Below, the volume per atom and minimum optical phonon frequency of 14 crystals that contain barium are shown. These values were obtained from r2SCAN calculations in the unnamed code. The column of mean atomic mass comes from the formula, not from the calculations.

```
crystal               mean atomic mass (u)  volume per atom (Å³)  min. optical phonon at Γ (cm⁻¹)
BaSr2MgSi2O8 (P-3m1)                    37                13.112                            72.43
Ba2ZrGeO6 (Fm-3m)                       53                13.224                           131.98
Ba2TiSnO6 (P4mm)                        54                13.563                            96.40
Ba4Zr3SnO12 (P4/mmm)                    57                14.685                            62.68
BaLiBiTeO6 (F-43m)                      58                12.674                          -234.22
Ba2HfTiO6 (P4mm)                        60                13.797                            93.28
BaZr2PbO6 (Pmm2)                        62                14.788                            40.52
BaZrN2 (P4/nmm)                         64                18.265                            78.06
Ba2LaTaO6 (C2/m)                        69                16.188                            62.25
Ba2LaTaO6 (Fm-3m)                       69                16.444                          -140.80
Ba4Ta2O9 (P6_3/m)                       70                17.723                            37.77
Ba2HfPbO6 (P4/mmm)                      76                15.125                            78.85
BaSe3 (P-42_1m)                         94                28.973                            57.67
BaGe2 (CdI2 type)                       94                27.923                           101.24
```

The minimum optical phonon frequency ranges from -234.22 cm⁻¹ for BaLiBiTeO6 to 131.98 cm⁻¹ for Ba2ZrGeO6. The mean atomic mass and the minimum optical phonon frequency are not related in any clear way here.

By convention, an imaginary phonon frequency is written here as a negative number. Any structure with such a frequency is taken to be unstable in this form.